The table lists 8 crystals with the hcp structure. For each, it gives the density and volume per atom. All values were calculated with PBE+D4 in VASP.

```
crystal  density (g/cm³)  volume per atom (Å³)
Sc                  3.12                 23.89
Ti                  4.65                 17.08
Ag                 10.49                 17.07
Al                  2.81                 15.96
Re                 21.09                 14.66
Zn                  7.50                 14.48
Ir                 22.43                 14.23
Tc                 11.41                 14.11
```

A higher density mostly goes with a smaller volume per atom. The link is not strict. Ti and Al break this trend. Ti has the higher density of the two, 4.65 g/cm³ against 2.81 g/cm³. Yet its volume per atom is larger: 17.08 Å³ against 15.96 Å³.

Ti has the larger volume per atom. Yet it is the denser of the two. The reason is atomic mass. Its atoms weigh 47.87 u on average, against 26.98 u for Al. Density is mean atomic mass over volume per atom. The heavier atoms more than make up for the extra volume. Ir has the highest density in the table, at 22.43 g/cm³. Al has the lowest, at 2.81 g/cm³.